## Minimum direct gap and mean nearest-neighbour distance of crystals that contain nitrogen

The table lists minimum direct gap and mean nearest-neighbour distance for 11 crystals that contain nitrogen, calculated with PBE in Quantum ESPRESSO 7.5. Unlike the other values, the mean atomic mass is not computed. It is derived from the formula.

```
crystal           minimum direct gap (eV)  mean nearest-neighbour distance (Å)  mean atomic mass (u)
YN (NiAs type)                      0.281                                 2.48                 51.46
Sc3InN4 (I4/mmm)                    0.735                                 2.25                 38.21
ScAlIn4N6 (Cm)                      0.832                                 2.07                 51.27
Y3Sc2AlN6 (P3m1)                    0.994                                 2.31                 38.97
Ga2InN3 (I4/mmm)                    1.220                                 2.10                 49.38
YGaN2 (R3m)                         1.282                                 2.05                 46.66
Ga3NO3 (R-3m)                       1.714                                 1.94                 38.74
SiGe5N8 (R-3m)                      2.126                                 1.93                 35.95
YAlN2 (R3m)                         2.392                                 2.00                 35.98
Al2GaPN2 (P2_1)                     2.576                                 2.00                 30.45
Si3N4 (P31c)                        4.745                                 1.74                 20.04
```

- Of the crystals listed, YN has the largest mean nearest-neighbour distance and Si3N4 the smallest.
- Crystals with a larger mean nearest-neighbour distance mostly have a smaller minimum direct gap.
- One exception: Al2GaPN2, with mean nearest-neighbour distance 2.00 Å, has a minimum direct gap of 2.576 eV, while SiGe5N8, with mean nearest-neighbour distance 1.93 Å, has 2.126 eV. So Al2GaPN2 has the larger mean nearest-neighbour distance but its minimum direct gap is larger.